In the following table you will find 11 crystals that contain bismuth together with their formation energy and volume per atom. All of these numbers were calculated with PBE+D3(BJ) in the unnamed plane-wave code.

| crystal | formation energy (eV/atom) | volume per atom (Å³) |
|---|---|---|
| In3BiTe5Se (Cm) | -0.2392 | 29.969 |
| InBiSb2Te6 (R3m) | -0.1809 | 31.678 |
| BiSbSe3 (Pnma) | -0.3258 | 26.914 |
| BiSbSe3 (Cm) | -0.2846 | 26.792 |
| Bi3SbTe3Se3 (Cm) | -0.2784 | 30.416 |
| BiSbTe2Se (C2/m) | -0.2469 | 30.755 |
| Y2Bi2SbCl (P3m1) | -0.5886 | 31.093 |
| BiSbTe2 (P3m1) | -0.1500 | 32.402 |
| BaBiS2F (P4/nmm) | -1.8947 | 24.420 |
| BiSbS3 (Cm) | -0.3840 | 24.270 |
| Bi3SbTe6 (Pm) | -0.2026 | 33.196 |

The formation energy ranges from -1.8947 eV/atom for BaBiS2F to -0.1500 eV/atom for BiSbTe2. On the whole, the formation energy is higher where the volume per atom is larger, though not in every case. Y2Bi2SbCl and In3BiTe5Se go against this: with 31.093 Å³ against 29.969 Å³, Y2Bi2SbCl has the larger volume per atom, while its formation energy (-0.5886 eV/atom) is lower than that of In3BiTe5Se (-0.2392 eV/atom). BaBiS2F and BiSbS3 have nearly the same volume per atom, 24.420 Å³ and 24.270 Å³, but clearly different formation energies: -1.8947 eV/atom and -0.3840 eV/atom. If I take the 6 crystals that contain tellurium, their formation energies average -0.2163 eV/atom. For the rest of the table the average is -0.6955 eV/atom.